**Effective electron mass, density, mean nearest-neighbour distance and formation energy of crystals that contain tellurium**

The table below lists effective electron mass, density, mean nearest-neighbour distance and formation energy for 13 crystals that contain tellurium, calculated with PBE+D3(BJ) in GPAW 26.7.0.

| crystal | structure | electron mass (mₑ) | density (g/cm³) | mean nearest-neighbour distance (Å) | formation energy (eV/atom) |
|---|---|---|---|---|---|
| W2TeSe3 | P-3m1 | 0.492 | 9.7 | 2.568 | -0.42 |
| MoTeSe | P-3m1 | 0.542 | 7.7 | 2.593 | -0.46 |
| Mo4Te2Se5S | P3m1 | 0.625 | 7.3 | 2.539 | -0.60 |
| Mo2TeSeS2 | P3m1 | 0.607 | 6.6 | 2.499 | -0.71 |
| CdMoTeO6 | P-42_1m | 1.601 | 5.7 | 1.867 | -1.56 |
| In6Te2Se3S | Cm | 0.081 | 5.5 | 2.662 | -0.42 |
| GaIn3Te2S2 | P3m1 | 0.094 | 5.2 | 2.644 | -0.42 |
| Ga3TeSe2 | Cm | 0.102 | 5.2 | 2.494 | -0.47 |
| Ga6TeSe5 | Cm | 0.101 | 5.1 | 2.481 | -0.51 |
| GaIn3TeSeS2 | P3m1 | 0.107 | 5.1 | 2.595 | -0.50 |
| AlGaTe2 | P3m1 | 0.296 | 4.9 | 2.581 | -0.30 |
| Al5Ga3Te2Se3S3 | P3m1 | 0.580 | 3.9 | 2.463 | -0.56 |
| Al7GaTe3Se3S2 | Pm | 0.596 | 3.8 | 2.471 | -0.54 |

The data indicate that a lower formation energy is usually found alongside a larger effective electron mass. An exception is found in W2TeSe3 and Ga6TeSe5: the effective electron mass of W2TeSe3 is larger (0.492 mₑ against 0.101 mₑ), but its formation energy of -0.42 eV/atom is higher than the -0.51 eV/atom of Ga6TeSe5. Of all entries, CdMoTeO6 has the largest effective electron mass (1.601 mₑ) and In6Te2Se3S the smallest (0.081 mₑ).